**Distance to the site's neighbours and change in volume per atom across silicon-doped crystals**

For each of 8 silicon-doped crystals, we calculated the distance to the site's neighbours and change in volume per atom with MACE-MPA-0, using MACE 0.3.16.

| crystal | crystal structure | defect | mean distance to neighbours (Å) | change in volume (%) |
|---|---|---|---|---|
| AlGaIn2O6 | P-6m2 | Si-doped, cell of 30 atoms | 1.8662 | -3.747 |
| Sc3InN4 | P4/mmm | Si-doped, cell of 32 atoms | 2.0733 | -2.550 |
| AlB3Sb2P2 | Cmm2 | Si-doped, cell of 32 atoms | 2.1371 | 0.608 |
| AlGa2In3P6 | P31m | Si-doped, cell of 36 atoms | 2.3012 | -2.134 |
| AlInP2 | P-4m2 | Si-doped, cell of 32 atoms | 2.3214 | -0.381 |
| TaAlB4 | Pmmm | Si-doped, cell of 24 atoms | 2.4055 | 0.398 |
| Al4SbAs2P | Pmm2 | Si-doped, cell of 32 atoms | 2.4396 | 1.048 |
| AlAs | NiAs type | Si-doped, cell of 36 atoms | 2.6065 | -0.197 |

Sorting the table by distance to the site's neighbours shows the change in volume per atom mostly increasing along with it. The trend has exceptions. Si-doped AlInP2 has a larger distance to the site's neighbours than Si-doped AlB3Sb2P2 (2.3214 Å against 2.1371 Å), yet its change in volume per atom, -0.381 %, is smaller than that of Si-doped AlB3Sb2P2, 0.608 %. At the two ends of the distance to the site's neighbours range stand Si-doped AlAs, at the top with 2.6065 Å, and Si-doped AlGaIn2O6, at the bottom with 1.8662 Å.